Below are calculated minimum direct gap, elastic constant C11 and bulk modulus for 8 crystals of space group P3m1. The calculations used PBEsol and ran in SIESTA.

```
crystal    minimum direct gap (eV)  C11 (GPa)  bulk modulus (GPa)
Al3As2P                      2.187        140               76.14
Al3SbAsP                     0.651        122               67.20
In3AsP2                      0.187        109               62.32
CdHgS2                       0.386         82               61.97
MgCdS2                       2.008         84               59.03
MgCdSe2                      1.410         71               50.80
MgCdHgTe3                    0.545         66               43.49
MgCdTe2                      1.396         57               40.31
```

The elastic constant C11 ranges from 57 GPa for MgCdTe2 up to 140 GPa for Al3As2P. As a rule, the elastic constant C11 goes up with the bulk modulus. It is a tendency, not a law.

CdHgS2 and MgCdS2 go against the trend. The bulk modulus is 61.97 GPa for CdHgS2 and 59.03 GPa for MgCdS2. But the elastic constant C11 is 82 GPa for CdHgS2 and 84 GPa for MgCdS2, so it is lower for CdHgS2. The 5 crystals that contain cadmium have a mean elastic constant C11 of 72 GPa. The others average 124 GPa. The series MgCdS2 84 GPa, MgCdSe2 71 GPa, MgCdTe2 57 GPa swaps one element for the next one down its group. The elastic constant C11 decreases at each step.